## Films with (010) faces: calculated minimum direct gap, ionisation energy and electron affinity

The table lists the minimum direct gap, ionisation energy and electron affinity of 11 films with (010) faces, calculated with PBEsol in GPAW 26.7.0.

```
crystal         crystal structure                               film  minimum direct gap (eV)  ionisation energy (eV)  electron affinity (eV)
HfTiO4(010)                    Pc                              9.4 Å                      3.0                     7.6                     4.7
MgV2O6(010)                  C2/m                              3.5 Å                      2.4                     7.3                     4.9
Zn2Cd3S5(010)                  Cm                              7.9 Å                      1.9                     6.0                     4.1
Cd3HgTe4(010)                  Cm                              6.9 Å                      1.6                     5.4                     3.8
SiGe3Br(010)                    –  13 Å, H-capped, Br at the surface                      0.2                     5.3                     5.2
GaAlAs2(010)                   Cm                             10.0 Å                      1.6                     5.3                     4.0
SiGe(010)                    Ama2                    5.5 Å, H-capped                      1.8                     5.2                     3.4
Ga4SbAs3(010)                  Cm                              8.2 Å                      1.3                     5.1                     3.9
RuAs2(010)                   Pnnm                             15.4 Å                      0.3                     5.1                     4.9
YSc2In2N5(010)               Immm                              9.3 Å                      0.9                     4.0                     3.1
NbNO(010)                  P2_1/c                             10.0 Å                      0.8                     3.1                     2.3
```

Most crystals with a larger minimum direct gap also show a higher ionisation energy, although the pattern is not strict. Compare Ga4SbAs3(010) and SiGe3Br(010): the minimum direct gap is 1.3 eV for Ga4SbAs3(010) and 0.2 eV for SiGe3Br(010), yet the ionisation energy of Ga4SbAs3(010), 5.1 eV, is lower than that of SiGe3Br(010), 5.3 eV. For the 3 crystals that contain oxygen, the mean minimum direct gap comes to 2.1 eV. The remaining crystals average 1.2 eV.